Each of the 15 point defects in crystals that contain sulfur in the table was calculated with SevenNet-l3i5 in SevenNet, and the table gives the resulting outward shift of the neighbours, maximum shift of a host atom and defect formation energy.

```
crystal     crystal structure                                             defect  mean outward shift of neighbours (Å)  max. shift of a host atom (Å)  defect formation energy (eV)
K2ZrSb2S6                 P-3                       Sb vacancy, cell of 32 atoms                                  0.28                          0.726                           2.2
CdS               zinc blende                        S vacancy, cell of 31 atoms                                 −0.54                          0.541                           2.9
Zn4S3O                  P-43m                       Zn vacancy, cell of 31 atoms                                  0.03                          0.468                           3.5
Mg2Cd4TeS5               P3m1                       Te vacancy, cell of 47 atoms                                  0.23                          0.413                           2.3
TaS2                        –          S-on-Ta antisite, sheet, cell of 36 atoms                                  0.23                          0.276                           6.2
Zn4Te2SeS                  Cm                 Zn-on-S antisite, cell of 32 atoms                                 −0.03                          0.266                           2.8
LiAuS                    Fddd                       Li vacancy, cell of 23 atoms                                  0.12                          0.226                           2.1
Pb2SeS                   R-3m                       Se vacancy, cell of 51 atoms                                  0.11                          0.133                           1.6
NiS                 NiAs type                 S-on-Ni antisite, cell of 36 atoms                                  0.05                          0.127                           3.0
Mo3Te2S4                    –   S vacancy (site 1 of 4), sheet, cell of 26 atoms                                  0.05                          0.125                           2.0
Cd2SeS                   P3m1   S-on-Se antisite (site 2 of 2), cell of 32 atoms                                 −0.09                          0.119                           0.0
CsCu4S3                P4/mmm                       Cs vacancy, cell of 31 atoms                                 −0.01                          0.092                           2.2
CdHgSeS                   R3m                 S-on-Se antisite, cell of 28 atoms                                 −0.09                          0.090                           0.0
ZnCd2HgS4                P3m1  Hg-on-Cd antisite (site 2 of 2), cell of 32 atoms                                  0.02                          0.034                           1.0
Co2NiS4                spinel                       Ni vacancy, cell of 27 atoms                                  0.01                          0.034                           1.6
```

Among the 4 crystals that contain selenium, the defect formation energy averages 1.1 eV. For the remaining crystals, the average is 2.6 eV. There is a general tendency for a higher defect formation energy to go with a larger maximum shift of a host atom. The comparison of the S-on-Ni antisite in NiS with the Sb vacancy in K2ZrSb2S6 runs against the tendency: the defect formation energy of the S-on-Ni antisite in NiS is higher (3.0 eV against 2.2 eV), whereas its maximum shift of a host atom is smaller (0.127 Å against 0.726 Å). The same kind of deviation appears for the Cs vacancy in CsCu4S3 and the Se vacancy in Pb2SeS. With 2.2 eV, the Cs vacancy in CsCu4S3 has the higher defect formation energy of the two (against 1.6 eV for the Se vacancy in Pb2SeS), and yet its maximum shift of a host atom of 0.092 Å is smaller than the value of 0.133 Å for the Se vacancy in Pb2SeS. Only neutral defects are considered, and their energies are defined for exchange of atoms with the pure elements.